## Films that contain carbon: density of states near the Fermi level and work function

The density of states near the Fermi level and work function were calculated for 9 films that contain carbon. The method is LDA. The program is VASP 6.6.1. Relaxation of the structures was done earlier, with PBE.

```
crystal,crystal structure,film,DOS within 0.2 eV of the Fermi level (states/eV per atom),work function (eV)
V2BC(110),P4/mmm,6.3 Å,0.3,4.9
Mo5P2C3(11-20),–,"7 Å, P at the surface",0.6,4.8
Si2GeC(100),Pmn2_1,11.7 Å,0.1,5.0
Y2C(11-20),R-3m,3.6 Å,1.0,2.9
TaNbC(11-20),P3m1,4.7 Å,0.9,3.8
Sc2BC2(110),I4/mmm,4.7 Å,0.5,3.4
TiC(110),rock salt,6.1 Å,0.2,4.0
NbC(001),rock salt,6.7 Å,0.4,3.9
TiTa2C3(001),Immm,18.8 Å,0.3,4.4
```

- The density of states near the Fermi level is highest for Y2C(11-20) (1.0 states/eV per atom) and lowest for Si2GeC(100) (0.1 states/eV per atom).
- Crystals with a higher density of states near the Fermi level mostly have a smaller work function.
- One exception is Mo5P2C3(11-20). It has a higher density of states near the Fermi level than TiC(110) (0.6 states/eV per atom against 0.2 states/eV per atom), but a larger work function (4.8 eV against 4.0 eV).